This screening covered 13 crystals that contain oxygen. Their mean nearest-neighbour distance, effective hole mass and minimum direct gap were computed with LDA in VASP and are collected in the table.

```json
[
  {"crystal": "AlGaIn2O6", "structure": "P-6m2", "mean nearest-neighbour distance (Å)": 1.95, "hole mass (mₑ)": 1.78, "minimum direct gap (eV)": 2.38},
  {"crystal": "Sr2ZrO4", "structure": "I4/mmm", "mean nearest-neighbour distance (Å)": 2.14, "hole mass (mₑ)": 1.44, "minimum direct gap (eV)": 3.20},
  {"crystal": "Nb2O5", "structure": "Pmmn", "mean nearest-neighbour distance (Å)": 1.86, "hole mass (mₑ)": 2.14, "minimum direct gap (eV)": 2.64},
  {"crystal": "Ba2HfSi2O8", "structure": "P4bm", "mean nearest-neighbour distance (Å)": 1.82, "hole mass (mₑ)": 3.32, "minimum direct gap (eV)": 4.37},
  {"crystal": "MgSiO3", "structure": "C2/m", "mean nearest-neighbour distance (Å)": 1.69, "hole mass (mₑ)": 2.40, "minimum direct gap (eV)": 4.99},
  {"crystal": "La2ScAlO6", "structure": "C2/m", "mean nearest-neighbour distance (Å)": 2.00, "hole mass (mₑ)": 1.39, "minimum direct gap (eV)": 4.05},
  {"crystal": "Sr3ZrHfTiO9", "structure": "Amm2", "mean nearest-neighbour distance (Å)": 2.10, "hole mass (mₑ)": 1.34, "minimum direct gap (eV)": 2.86},
  {"crystal": "Sr3W2O9", "structure": "R-3c", "mean nearest-neighbour distance (Å)": 2.05, "hole mass (mₑ)": 2.32, "minimum direct gap (eV)": 3.29},
  {"crystal": "Nb2O5", "structure": "C2/m", "mean nearest-neighbour distance (Å)": 1.88, "hole mass (mₑ)": 1.96, "minimum direct gap (eV)": 2.60},
  {"crystal": "Sr2TaBiO6", "structure": "I4/m", "mean nearest-neighbour distance (Å)": 2.12, "hole mass (mₑ)": 0.44, "minimum direct gap (eV)": 2.48},
  {"crystal": "Hf2NbIrO8", "structure": "Cmm2", "mean nearest-neighbour distance (Å)": 2.00, "hole mass (mₑ)": 1.37, "minimum direct gap (eV)": 0.57},
  {"crystal": "YScTa2O8", "structure": "C2", "mean nearest-neighbour distance (Å)": 1.95, "hole mass (mₑ)": 2.01, "minimum direct gap (eV)": 3.80},
  {"crystal": "ScTaO4", "structure": "I-4m2", "mean nearest-neighbour distance (Å)": 1.98, "hole mass (mₑ)": 1.64, "minimum direct gap (eV)": 2.92}
]
```

There is a general trend for the effective hole mass to fall as the mean nearest-neighbour distance rises, although it does not hold for every crystal. The trend has exceptions. Sr3W2O9 has a larger mean nearest-neighbour distance than AlGaIn2O6 (2.05 Å against 1.95 Å), yet its effective hole mass, 2.32 mₑ, is larger than that of AlGaIn2O6, 1.78 mₑ.

Likewise, Sr2ZrO4 has a larger mean nearest-neighbour distance than Sr3ZrHfTiO9 (2.14 Å and 2.10 Å), and yet the effective hole mass is larger for Sr2ZrO4, with 1.44 mₑ as opposed to 1.34 mₑ for Sr3ZrHfTiO9. Sr2ZrO4 has the largest mean nearest-neighbour distance in the set, at 2.14 Å, while the smallest mean nearest-neighbour distance belongs to MgSiO3, at 1.69 Å.